For 11 films that contain barium, electron affinity, ionisation energy and band gap were calculated with r2SCAN in VASP. The table sums up what came out. Before these calculations, the structures were relaxed with a different method, PBE.

| crystal | crystal structure | film | electron affinity (eV) | ionisation energy (eV) | band gap (eV) |
|---|---|---|---|---|---|
| Ba2Sr3O5(001) | – | 13 Å, Ba at the surface | 0.7 | 2.3 | 1.616 |
| BaAgO2(001) | – | 9 Å, Ba at the surface | 3.3 | 4.3 | 0.963 |
| BaI2(010) | Pnma | 8.2 Å | 2.8 | 7.0 | 4.167 |
| BaSeS(010) | Cc | 9.8 Å | 3.0 | 4.5 | 1.537 |
| BaAg2S2(10-11) | P-3m1 | 13.5 Å | 3.7 | 5.0 | 1.255 |
| BaCl2(110) | fluorite | 12.9 Å | 1.0 | 6.4 | 5.470 |
| Ba2CaMoO6(110) | Fm-3m | 12.0 Å | 2.8 | 5.1 | 2.348 |
| BaMg2P2(11-20) | P-3m1 | 13.2 Å | 2.5 | 4.2 | 1.738 |
| BaSe(110) | rock salt | 9.4 Å | 1.8 | 4.1 | 2.339 |
| BaMgC2O6(11-20) | R-3m | 7.6 Å | 2.4 | 6.7 | 4.374 |
| BaCeO2F2(11-20) | R3m | 4.1 Å | 3.0 | 5.4 | 2.369 |

BaI2(010) comes out on top for ionisation energy with 7.0 eV, while Ba2Sr3O5(001) sits at the bottom with 2.3 eV. Sorting by ionisation energy mostly sorts by band gap as well: crystals with a higher ionisation energy generally show a larger band gap.

Compare BaAg2S2(10-11) with BaSe(110): BaAg2S2(10-11) has the higher ionisation energy, 5.0 eV against 4.1 eV, and still its band gap is smaller, 1.255 eV against 2.339 eV. A further case is BaAgO2(001). With 4.3 eV, it has the higher ionisation energy compared with 2.3 eV for Ba2Sr3O5(001), yet its band gap of 0.963 eV is smaller than the 1.616 eV found for Ba2Sr3O5(001).